What follows is a table of 12 point defects in crystals that contain hafnium with their maximum shift of a host atom and defect formation energy. None of the values is measured. All were calculated at the PBE level using CP2K 2026.2.

\begin{tabular}{lrrrr}
\hline
crystal & crystal structure & defect & max. shift of a host atom (Å) & defect formation energy (eV) \\
\hline
HfSnO4 & Cmmm & Hf-on-Sn antisite, cell of 24 atoms & 0.02 & -6.337 \\
HfGeO4 & Cmmm & Li interstitial, cell of 25 atoms & 0.19 & -0.572 \\
Zr2HfTiO8 & I-4 & Hf-on-Zr antisite (4-fold site), cell of 24 atoms & 0.03 & -0.527 \\
Hf3SnO8 & P-43m & O interstitial, cell of 25 atoms & 1.13 & 2.031 \\
HfN & rock salt & N interstitial, cell of 33 atoms & 0.33 & 2.641 \\
ZrHfN2 & P4/mmm & N interstitial, cell of 33 atoms & 0.36 & 2.652 \\
CaHfAs2 & R-3m & Ca vacancy, −0.5\% biaxial strain in the (0001) plane, cell of 27 atoms & 0.09 & 3.636 \\
HfSiO4 & F-43m & O vacancy, cell of 23 atoms & 0.31 & 5.846 \\
HfSeS & – & Hf vacancy (next to 1 S and 5 Se), sheet, cell of 26 atoms & 2.13 & 6.114 \\
ZrHfO4 & Pc & O vacancy (site 1 of 4), cell of 23 atoms & 0.07 & 6.144 \\
HfO2 & I4\_1/amd & O vacancy, cell of 29 atoms & 0.04 & 6.684 \\
ZrHfSi2O8 & I-4m2 & Si vacancy (site 2 of 2), cell of 35 atoms & 0.11 & 14.438 \\
\hline
\end{tabular}

The defect formation energy spans from −6.337 eV for the Hf-on-Sn antisite in HfSnO4 up to 14.438 eV for the Si vacancy in ZrHfSi2O8. We see no systematic link between the defect formation energy and the maximum shift of a host atom among these crystals.

Each defect is neutral, and its energy is for atoms exchanged with the pure elements.